# Calculated density, band gap and volume per atom for crystals of space group R-3 that contain oxygen

For 8 crystals of space group R-3 that contain oxygen, the table reports the density, band gap and volume per atom, computed at the LDA level in Quantum ESPRESSO. Mean atomic masses are derived from the formulas and do not depend on the calculations.

| crystal | mean atomic mass (u) | density (g/cm³) | band gap (eV) | volume per atom (Å³) |
|---|---|---|---|---|
| Ba3CaO8 | 48 | 4.989 | 2.6 | 16.09 |
| SrCaC2O6 | 25 | 3.279 | 4.9 | 12.55 |
| La2MgHfO6 | 58 | 7.646 | 4.4 | 12.52 |
| La2ScGaO6 | 49 | 6.750 | 4.5 | 12.02 |
| CdTiO3 | 42 | 6.091 | 3.0 | 11.36 |
| MgSnO3 | 38 | 5.776 | 2.9 | 10.98 |
| MgGeO3 | 29 | 5.064 | 4.2 | 9.51 |
| MgSiO3 | 20 | 3.882 | 6.4 | 8.59 |

A higher density goes, for most of the crystals, with a higher mean atomic mass. One case that departs from this is MgSnO3, whose density of 5.776 g/cm³ exceeds the 4.989 g/cm³ of Ba3CaO8, while its mean atomic mass of 38 u is lower than the 48 u of Ba3CaO8. Although its atoms are heavier, Ba3CaO8 is the less dense of the two, because they take up more room: 16.09 Å³ per atom against 10.98 Å³ for MgSnO3. Values of the density lie between 3.279 g/cm³, for SrCaC2O6, and 7.646 g/cm³, for La2MgHfO6. With LDA, calculated band gaps tend to be smaller than the measured values.